The table below lists the maximum gap near the Fermi level, change in volume per atom and distance to the site's neighbours of 11 point defects in crystals that contain oxygen, calculated at the r2SCAN+D3(BJ) level with VASP.

```
crystal	crystal structure	defect	max. gap near the Fermi level (eV)	change in volume (%)	mean distance to neighbours (Å)
CaH2O2	P-3m1	N-doped, cell of 30 atoms	3.45	1.2	1.024
ZnCdH4O4	P2/m	Al-doped, cell of 40 atoms	2.55	0.7	1.925
ScHO2	Cmc2_1	12.5% N	2.76	3.4	1.030
Mg3ZnO4	R-3m	16.7% Al	3.23	0.6	1.951
Mg2H2O3	P-3m1	P-doped, cell of 28 atoms	1.69	11.3	2.359
AgNO2	Imm2	Hg-doped, cell of 32 atoms	0.95	1.7	2.512
ZrO2	CdI2 type	5.56% N	2.10	0.2	2.186
In2O3	Pbcn	12.5% Ga	1.69	-3.3	2.042
SiGe3O8	C2/m	16.7% Ga	3.32	1.3	1.944
PbO	P4/nmm	25% Ag	0.81	-4.5	2.125
NiO2	CdI2 type	Pt-doped, cell of 27 atoms	0.99	2.7	1.986
```

The largest change in volume per atom belongs to P-doped Mg2H2O3 (11.3 %) and the smallest to PbO with 25% Ag (-4.5 %). The maximum gap near the Fermi level shows no clear dependence on the change in volume per atom in these results. Splitting the table, the 4 crystals that contain hydrogen give a mean change in volume per atom of 4.2 % and the others -0.2 %.